**Films that contain lithium, calculated minimum direct gap, electron affinity and ionisation energy**

The table below lists the minimum direct gap, electron affinity and ionisation energy of 6 films that contain lithium, calculated at the PBE level with GPAW 26.7.0. The crystal structures were relaxed beforehand with PBEsol.

| crystal | crystal structure | film | minimum direct gap (eV) | electron affinity (eV) | ionisation energy (eV) |
|---|---|---|---|---|---|
| Li3Ag2I5(001) | – | 15 Å, Ag at the surface | 2.631 | 3.9 | 4.977 |
| LiZnN(110) | half-Heusler | 10.3 Å | 0.628 | 3.0 | 3.668 |
| LiAgCl2(11-20) | R-3m | 5.6 Å | 2.300 | 3.0 | 5.293 |
| LiCuBr2(100) | Pmn2_1 | 6.0 Å | 2.448 | 2.9 | 5.238 |
| Li3N(10-10) | P6/mmm | 9.4 Å | 1.120 | 1.9 | 2.790 |
| LiF(110) | rock salt | 9.9 Å | 6.099 | 1.0 | 7.138 |

Of the crystals listed, LiF(110) has the highest ionisation energy (7.138 eV) and Li3N(10-10) the lowest (2.790 eV). The data suggest that the minimum direct gap is generally larger for crystals with a higher ionisation energy. Compare LiAgCl2(11-20) with Li3Ag2I5(001): ionisation energy 5.293 eV against 4.977 eV, minimum direct gap 2.300 eV against 2.631 eV. Here the higher ionisation energy comes with a smaller minimum direct gap, contrary to the tendency.